Computed formation energy and mean nearest-neighbour distance of crystals that contain bismuth

Listed: 11 crystals that contain bismuth, with their formation energy and mean nearest-neighbour distance from PBEsol calculations in VASP 6.6.1. No calculation is needed for the mean atomic mass, which follows from the formula.

\begin{tabular}{lrrrr}
\hline
crystal & structure & mean atomic mass (u) & formation energy (eV/atom) & mean nearest-neighbour distance (Å) \\
\hline
Na2BiPO6 & R-3 & 38.19 & -1.51 & 1.873 \\
BiFeO3 & cubic perovskite & 62.56 & -1.18 & 2.057 \\
Sn2Pb4Bi2O13 & Imm2 & 80.58 & -1.31 & 2.142 \\
Mg2NbBiN4 & I-4m2 & 50.82 & -0.48 & 2.198 \\
LiZr2BiSe6 & Pmm2 & 87.22 & -0.83 & 2.585 \\
Cd3BiP & Cmme & 115.44 & 0.14 & 2.696 \\
In2Pd3Bi2 & C2/m & 138.12 & -0.36 & 2.768 \\
LaNiBi & half-Heusler & 135.53 & -0.71 & 2.869 \\
GeBi2Te2Se2 & I-4m2 & 129.10 & -0.10 & 2.919 \\
AlGa2Bi3 & P-3m1 & 132.23 & 0.13 & 3.041 \\
CsKAgBiI4Br2 & I-4m2 & 115.63 & -1.06 & 3.089 \\
\hline
\end{tabular}

Range of the mean nearest-neighbour distance: from 1.873 Å for Na2BiPO6 to 3.089 Å for CsKAgBiI4Br2. Mean nearest-neighbour distance and mean atomic mass mostly rise together: a larger mean nearest-neighbour distance usually means a higher mean atomic mass. This does not hold for CsKAgBiI4Br2 and In2Pd3Bi2. The mean nearest-neighbour distance of CsKAgBiI4Br2, 3.089 Å, exceeds the 2.768 Å of In2Pd3Bi2, but the mean atomic mass of CsKAgBiI4Br2 is lower: 115.63 u against 138.12 u.